### Distance to the site's neighbours and change in volume per atom of point defects in crystals that contain phosphorus

Each row gives distance to the site's neighbours and change in volume per atom for one of 11 point defects in crystals that contain phosphorus. The numbers were calculated with PBEsol, using VASP.

```
crystal,crystal structure,defect,mean distance to neighbours (Å),change in volume (%)
AlGa3P2N2,Cmm2,16.7% Zn,2.1965,-0.944
GaP,I-4m2,"6.25% Zn, +1.5% biaxial strain in the (001) plane",2.3485,-0.306
AlB3Sb2P2,Cmm2,"Zn-doped, cell of 32 atoms",2.4510,2.236
TaNb3P4,Cm,16.7% Ti,2.4943,-0.509
Al2Ga3As2P3,Cm,"Sn-doped, cell of 30 atoms",2.5550,1.598
GaIn2P3,P3m1,"Cd-doped, cell of 36 atoms",2.5566,0.855
Ga3SbAsP,P3m1,"Sn-doped, cell of 24 atoms",2.5764,-0.352
Ga5As4P,R3m,"Sb-doped, cell of 30 atoms",2.5826,1.694
Al4Ga3As5P2,Cm,25% Sn,2.6603,4.146
AlIn6As5P2,Cm,8.33% Pb,2.7461,1.675
Ca3PI3,I4_132,"Se-doped, cell of 28 atoms",2.8733,-1.081
```

Of all entries, Se-doped Ca3PI3 has the largest distance to the site's neighbours, 2.8733 Å. AlGa3P2N2 with 16.7% Zn has the smallest one, 2.1965 Å. The change in volume per atom does not follow the distance to the site's neighbours in any obvious way.